**Table of density, formation energy and volume per atom for crystals of space group P6_3/mmc**

What follows is a table of density, formation energy and volume per atom for 7 crystals of space group P6_3/mmc, computed with GPAW at the PBE level. The column with the mean atomic mass is taken from the formula of each crystal rather than from the calculations.

```
crystal	density (g/cm³)	formation energy (eV/atom)	volume per atom (Å³)	mean atomic mass (u)
Mn2Mo	9.2	-0.0900	12.40	69
SrInBi	6.7	-0.4674	33.98	137
NaCoO2	4.9	-1.2811	9.73	28
BaSnS3	4.4	-1.0354	26.65	70
BaZrS3	4.2	-1.7980	25.89	65
Na3Bi	3.6	-0.3908	31.64	69
AlP	2.4	-0.3573	19.93	29
```

The formation energies do not follow the mean atomic masses in any clear way across this set. The formation energy ranges from -1.7980 eV/atom for BaZrS3 up to -0.0900 eV/atom for Mn2Mo.